**Crystals of two elements: calculated volume per atom and Poisson's ratio**

For 6 crystals of two elements, we calculated the volume per atom and Poisson's ratio with LDA+U, using VASP. The results are given below.

<table>
<tr><th>crystal</th><th>structure</th><th>volume per atom (Å³)</th><th>Poisson's ratio</th></tr>
<tr><td>TiO2</td><td>I4_1/amd</td><td>11.4</td><td>0.344</td></tr>
<tr><td>TiO2</td><td>P4_2/mnm</td><td>10.5</td><td>0.296</td></tr>
<tr><td>TiO2</td><td>fluorite</td><td>9.2</td><td>0.332</td></tr>
<tr><td>CdS</td><td>wurtzite</td><td>24.1</td><td>0.377</td></tr>
<tr><td>CdO</td><td>rock salt</td><td>12.6</td><td>0.358</td></tr>
<tr><td>MgO</td><td>rock salt</td><td>9.0</td><td>0.192</td></tr>
</table>

The Poisson's ratio spans from 0.192 for MgO to 0.377 for CdS. Crystals with a larger volume per atom tend to have a higher Poisson's ratio as well. The trend does not hold for TiO2 (P4_2/mnm) and TiO2 (fluorite). Although the volume per atom of TiO2 (P4_2/mnm) is larger (10.5 Å³ compared with 9.2 Å³), its Poisson's ratio is lower, at 0.296 against 0.332.